Using VASP 6.6.1 with PBE+U, I obtained maximum atomic spin moment, band gap on the k-point mesh, volume per atom and formation energy for 9 crystals of space group Imma. These are listed in the table. A gap below 0.1 eV counts as zero.

| crystal | max. spin moment of an atom (μB) | gap on the k-point mesh (eV) | volume per atom (Å³) | formation energy (eV/atom) |
|---|---|---|---|---|
| K2MnCrF7 | 4.67 | 2.75 | 15.70 | -3.106 |
| CsMgMnF6 | 3.81 | 1.94 | 16.11 | -3.266 |
| Na2CrCuF7 | 2.92 | 0.00 | 13.12 | -2.728 |
| RbScCoF6 | 2.79 | 3.43 | 17.29 | -3.392 |
| RbCrFeF6 | 3.78 | 2.25 | 16.23 | -2.954 |
| CsAlCoF6 | 2.81 | 3.34 | 15.18 | -3.260 |
| NaLiFe2F7 | 4.42 | 1.61 | 12.96 | -2.802 |
| NiCu2F4 | 1.83 | 0.00 | 12.75 | -1.569 |
| NaLiFeF4 | 3.78 | 3.30 | 12.94 | -2.862 |

Although the formation energy of CsMgMnF6 (-3.266 eV/atom) is close to that of CsAlCoF6 (-3.260 eV/atom), their band gaps on the k-point mesh differ clearly, at 1.94 eV and 3.34 eV. Sorting by formation energy shows a tendency: the crystals with a higher formation energy mostly have a smaller band gap on the k-point mesh. NaLiFeF4 and CsMgMnF6 are an exception. NaLiFeF4 has the higher formation energy (-2.862 eV/atom against -3.266 eV/atom). Yet its band gap on the k-point mesh is larger, at 3.30 eV against 1.94 eV.

Some of these crystals exist only on paper, and calculations like these do not show whether they can all be made.